Density, Poisson's ratio, longitudinal speed of sound and transverse speed of sound of crystals of space group F-43m that contain niobium

Here we turn to 8 crystals of space group F-43m that contain niobium, whose density, Poisson's ratio, longitudinal speed of sound and transverse speed of sound were calculated with MACE-MPA-0. All calculations were made in MACE, and the table below sets out the results.

| crystal | density (g/cm³) | Poisson's ratio | longitudinal speed of sound (km/s) | transverse speed of sound (km/s) |
|---|---|---|---|---|
| KSrNbSbO6 | 5.15 | 0.24 | 5.928 | 3.47 |
| BaNaNbSnO6 | 5.65 | 0.25 | 6.790 | 3.90 |
| KSrTaNbO6 | 6.17 | 0.27 | 6.828 | 3.82 |
| LaNbAlPbO6 | 7.50 | 0.36 | 5.989 | 2.80 |
| NbFeCoSi | 8.06 | 0.38 | 6.907 | 3.02 |
| TaNb5 | 9.47 | 0.40 | 4.981 | 2.07 |
| TiNbRu4 | 9.75 | 0.41 | 5.473 | 2.18 |
| TaNbRuW | 14.18 | 0.35 | 5.796 | 2.81 |

A higher Poisson's ratio mostly goes together with a higher density in this table, although some crystals depart from this. The tendency does not hold for NbFeCoSi and TaNbRuW. Here the crystal with the higher Poisson's ratio, NbFeCoSi (0.38 against 0.35), has the lower density: 8.06 g/cm³ against 14.18 g/cm³. Of all the crystals in the table, TaNbRuW has the highest density, 14.18 g/cm³, and KSrNbSbO6 the lowest, 5.15 g/cm³.